# Calculated density of states near the Fermi level and Fermi velocity for crystals of four elements

For 19 crystals of four elements, the density of states near the Fermi level and Fermi velocity were calculated with PBE using GPAW, and the results are collected in the table below. Mean atomic masses are included for reference. They are fixed by the composition and do not come from the calculations.

```
crystal   structure  DOS within 0.2 eV of the Fermi level (states/eV per atom)  mean atomic mass (u)  mean Fermi velocity (×10⁵ m/s)
SrZrGaSb       Amm2                                                       0.65                  92.6                           3.444
CrFeCN         P3m1                                                       0.72                  33.5                           2.336
HfVAsP         Imm2                                                       0.63                  83.8                           2.038
HgSnBiAs        R3m                                                       0.44                 150.8                           4.315
YVCoAg         Amm2                                                       0.68                  76.7                           1.961
TaCoRhRu       Pmmm                                                       0.95                 111.0                           3.671
InTlSeS      P4/mmm                                                       0.49                 107.6                           7.258
MnCoPdPt       Pmmm                                                       1.12                 103.8                           2.901
AlGaCoRu       P4mm                                                       0.60                  64.2                           3.538
MnAlNiPd       P4mm                                                       0.54                  61.8                           4.890
TiGaNiCu       P4mm                                                       0.53                  60.0                           3.573
TiTaAlCo       Pmmm                                                       1.03                  78.7                           3.323
SnPbBiSb        R3m                                                       0.52                 164.2                           6.590
GaCuTeSe     P4/mmm                                                       0.45                  85.0                           7.070
NbAlNiCu       P4mm                                                       0.79                  60.5                           4.333
TiCoNiMo      F-43m                                                       1.33                  65.4                           1.927
AlNiWMo       F-43m                                                       0.85                  91.4                           3.028
GaBSbAs        P3m1                                                       0.39                  69.3                           8.503
NbVCN           R3m                                                       0.44                  42.5                           4.486
```

In terms of Fermi velocity, GaBSbAs (8.503 ×10⁵ m/s) and TiCoNiMo (1.927 ×10⁵ m/s) mark the two ends of the range. Taken as a whole, the table suggests that a lower density of states near the Fermi level usually accompanies a higher Fermi velocity. An exception is TaCoRhRu compared with HfVAsP: although the Fermi velocity of TaCoRhRu is higher (3.671 ×10⁵ m/s against 2.038 ×10⁵ m/s), its density of states near the Fermi level is higher (0.95 states/eV per atom against 0.63 states/eV per atom).

Calculations of this kind do not show whether all of these crystals can be made, and some exist only on paper.